### Crystals of space group R3m, calculated bulk modulus, Young's modulus and band gap

This table holds calculated bulk modulus, Young's modulus and band gap for 9 crystals of space group R3m. The method was PBEsol, and the program was VASP 6.6.1.

| crystal | bulk modulus (GPa) | Young's modulus (GPa) | band gap (eV) |
|---|---|---|---|
| Y2AlInN4 | 183.1 | 241 | 0.9 |
| ZnGeN2 | 162.9 | 201 | 0.0 |
| Al3BAs4 | 79.2 | 111 | 0.3 |
| In5As3P2 | 59.5 | 74 | 0.0 |
| TaCu3SeS3 | 43.8 | 67 | 1.8 |
| TaCu3Te3Se | 38.1 | 60 | 1.0 |
| ZnCd3SeS3 | 62.8 | 54 | 1.0 |
| NaBiTeSe | 33.0 | 47 | 1.1 |
| Li3TaSe3S | 10.5 | 14 | 2.7 |

Group 1: the 3 crystals that contain sulfur, mean band gap 1.8 eV. Group 2: all others, mean band gap 0.6 eV. A higher Young's modulus usually goes with a smaller band gap in this table. Not all pairs follow the trend. Y2AlInN4 has a higher Young's modulus than In5As3P2 (241 GPa vs. 74 GPa). Its band gap is larger, though: 0.9 eV vs. 0.0 eV. One more exception concerns TaCu3SeS3 and ZnCd3SeS3. The Young's modulus is 67 GPa for TaCu3SeS3 and 54 GPa for ZnCd3SeS3, so it is higher for TaCu3SeS3. The band gap is 1.8 eV for TaCu3SeS3 and 1.0 eV for ZnCd3SeS3. So TaCu3SeS3 has the larger band gap here as well.